## Computed densities of states near the Fermi level of crystals of four elements

The following table covers 12 crystals of four elements and gives their densities of states near the Fermi level as calculated with r2SCAN+D3(BJ) in VASP. The crystal structures come from an earlier relaxation with r2SCAN. The formula alone sets the mean atomic mass, so this column is not a calculated result.

```
crystal      structure  DOS within 0.2 eV of the Fermi level (states/eV per atom)  mean atomic mass (u)
GaCu2AgSe4       I-42m                                                      0.666                 77.57
Mg4PbSb2P2      P4/mmm                                                      0.583                 67.77
InCdCuO3          P3m1                                                      0.365                 56.46
BePbTeC     I2_12_12_1                                                      0.362                 88.96
In2CuAu4Sn        Pmm2                                                      0.329                149.97
LuAuSeS         I4_1md                                                      0.195                120.74
AlIn2SbN2         P3m1                                                      0.189                 67.73
ZnSnBiP           Pmm2                                                      0.145                106.01
HgGeSnO            R3m                                                      0.145                101.98
HgSiSnO            R3m                                                      0.121                 90.85
GaInSbP           P3m1                                                      0.112                 84.32
AlIn2SbP2         P3m1                                                      0.017                 73.39
```

GaCu2AgSe4 tops the table in density of states near the Fermi level with 0.666 states/eV per atom. AlIn2SbP2 sits at the bottom with 0.017 states/eV per atom. These results do not tie the mean atomic mass to the density of states near the Fermi level in any consistent way. The mean density of states near the Fermi level is 0.453 states/eV per atom over the 3 crystals that contain copper and 0.208 states/eV per atom over the others.